Results on distance to the site's neighbours and change in volume per atom for point defects in crystals that contain copper

For 12 point defects in crystals that contain copper, the distance to the site's neighbours and change in volume per atom have been calculated with r2SCAN+D4, using the unnamed plane-wave code. The results are collected in the table below.

```
crystal       crystal structure                      defect  mean distance to neighbours (Å)  change in volume (%)
BaCu2O2                I4_1/amd  Zn-doped, cell of 30 atoms                             1.90                  1.15
LaCuO2                     R-3m  Se-doped, cell of 32 atoms                             2.08                  3.80
MgCu2O3                    Pmmn                     16.7% C                             2.08                 -0.55
BaCuN                      C2/c   P-doped, cell of 36 atoms                             2.13                  3.39
CaCu2S2                   P-3m1  As-doped, cell of 45 atoms                             2.37                  0.79
AlGaCu2S4                 I-42m  Cl-doped, cell of 32 atoms                             2.56                  1.96
InCuSe2                   I-42d                      10% As                             2.63                 -0.05
Cu3PSe4                  Pmn2_1   I-doped, cell of 32 atoms                             2.69                  2.83
Al2Cu                      Cmcm  Ga-doped, cell of 36 atoms                             2.73                  0.05
In4CuAg                    I422                    12.5% Mg                             2.88                  0.29
Sr2ZnCu2S2O2             I4/mmm                      25% Cl                             2.90                  4.67
CdCuAgSiTe4                 I-4  Bi-doped, cell of 40 atoms                             2.95                  2.47
```

The data do not show any evident connection between the distance to the site's neighbours and the change in volume per atom. Among all entries, the change in volume per atom is largest for Sr2ZnCu2S2O2 with 25% Cl, with 4.67 %, and smallest for MgCu2O3 with 16.7% C, with -0.55 %. For I-doped Cu3PSe4 and Ga-doped Al2Cu, the distances to the site's neighbours agree closely, at 2.69 Å and 2.73 Å, whereas the changes in volume per atom, 2.83 % and 0.05 %, are clearly distinct.